Calculated values of the formation energy and net spin moment per atom outside the frozen 4f shells are reported here for 9 crystals of four elements. All calculations used PBE as implemented in VASP 6.6.1.

| crystal | structure | formation energy (eV/atom) | net moment per atom, without frozen 4f (μB) |
|---|---|---|---|
| Pr2Mn9Co3P7 | Pm | -0.68 | 0.199 |
| Pr3Mg2NiSn4 | Cmcm | -0.54 | 0.000 |
| HoFe4Ni5Si4 | I4/mcm | -0.52 | 0.474 |
| Ho8Lu4Co3Pb2 | I4/mmm | -0.26 | 0.016 |
| ErFe4Co5Ge4 | I4/mcm | -0.24 | 0.548 |
| SmMnGaCu4 | Pnma | -0.16 | 0.000 |
| TmMn6Ga2Sn4 | P6/mmm | -0.15 | 1.052 |
| SmCr4Ga6Fe2 | Immm | -0.11 | 0.371 |
| Dy4ErMn6In18 | I-4 | -0.04 | 0.000 |

The net spin moment per atom outside the frozen 4f shells and the formation energy of these crystals do not appear to be related in any systematic way.

It should be borne in mind that such calculations do not show whether every crystal listed can be synthesised. Some are known only as computed structures.